Table of volume per atom and density of states near the Fermi level for crystals of space group R-3m

Below are the volume per atom and density of states near the Fermi level of 7 crystals of space group R-3m. All values come from r2SCAN+D3(BJ)-ATM calculations run in the unnamed plane-wave code.

| crystal | volume per atom (Å³) | DOS within 0.2 eV of the Fermi level (states/eV per atom) |
|---|---|---|
| Zr4C3O | 12.8 | 0.320 |
| Pd4Mo | 14.8 | 1.131 |
| Hf4C3O | 12.3 | 0.274 |
| Nb3Sb2 | 21.1 | 0.650 |
| In4C3 | 16.8 | 0.024 |
| Ti4C3O | 10.0 | 0.382 |
| Ti2CN | 9.7 | 0.319 |

Of all entries, Nb3Sb2 has the largest volume per atom (21.1 Å³) and Ti2CN the smallest (9.7 Å³). The density of states near the Fermi level and the volume per atom show no clear relation in this table. In Ti4C3O 10.0 Å³, Zr4C3O 12.8 Å³, Hf4C3O 12.3 Å³, only one element changes, down its group, and the volume per atom rises at some steps and falls at others.